In CP2K, with revPBE+D3(BJ), the volume per atom and effective electron mass were calculated for 12 crystals that contain aluminium, and the table reports the results.

```
crystal	structure	volume per atom (Å³)	electron mass (mₑ)
GaAlN2	R3m	10.866	0.24
Al2O3	C2/m	9.309	0.39
Al3Ga2As5	I-4m2	22.368	0.12
RbAlGeO4	P6_3	16.222	0.46
RbKAl2Ge2O8	P3	15.846	0.47
AlIn6P7	R3m	24.482	0.08
Al2AsP	P3m1	20.966	0.32
KAlGeO4	P6_3	15.449	0.48
AlGa2InO6	R3	10.247	0.25
Al2InAsP2	P3m1	22.245	0.34
AlIn2AsP2	Cm	24.188	0.09
Al2InSb2As	P3m1	28.276	0.06
```

Crystals with a larger volume per atom mostly have a smaller effective electron mass. Compare RbAlGeO4 and AlGa2InO6. Although the volume per atom of RbAlGeO4 is larger (16.222 Å³ against 10.247 Å³), its effective electron mass (0.46 mₑ) is larger than the 0.25 mₑ of AlGa2InO6. The largest volume per atom in the table belongs to Al2InSb2As (28.276 Å³), the smallest to Al2O3 (9.309 Å³).